# Minimum direct gap, electron affinity and ionisation energy of films that contain germanium, calculated values

Here are the calculated minimum direct gap, electron affinity and ionisation energy for 9 films that contain germanium, obtained with PBE0@PBE in GPAW. The crystal structures had been relaxed with PBEsol before these calculations.

```
crystal         crystal structure                    film  minimum direct gap (eV)  electron affinity (eV)  ionisation energy (eV)
Ca4SiGe(101)               P4/mmm                   8.2 Å                     2.03                     1.5                    3.44
Si2Ge3Sn(100)               I-4m2         8.1 Å, H-capped                     2.16                     2.9                    5.05
Si3GeSn2(100)               I-4m2         8.3 Å, H-capped                     2.15                     3.0                    5.16
Si3Ge(11-20)                  R3m         7.8 Å, H-capped                     2.47                     2.9                    5.37
Mg2ZnGeO4(110)                  –  8 Å, Ge at the surface                     5.05                     1.8                    5.46
ZnGeP2(110)                 I-42d                   5.8 Å                     1.52                     4.8                    6.20
In2Ge2O7(110)                C2/m                  15.7 Å                     4.31                     5.1                    9.17
Al2Ge2O7(001)                C2/c                   9.1 Å                     6.15                     3.6                    9.75
GeO2(0001)                 P3_121                   5.7 Å                     4.70                     5.3                    9.92
```

- The electron affinity ranges from 1.5 eV for Ca4SiGe(101) to 5.3 eV for GeO2(0001).
- Crystals with a higher ionisation energy mostly have a larger electron affinity as well, though not without exceptions.
- Compare Mg2ZnGeO4(110) with Si3GeSn2(100): ionisation energy 5.46 eV against 5.16 eV, electron affinity 1.8 eV against 3.0 eV. The ionisation energy of Mg2ZnGeO4(110) is higher, and still its electron affinity is smaller.
- Split the table by whether the crystals contain silicon: the 4 that do average 2.6 eV in electron affinity, the others 4.1 eV.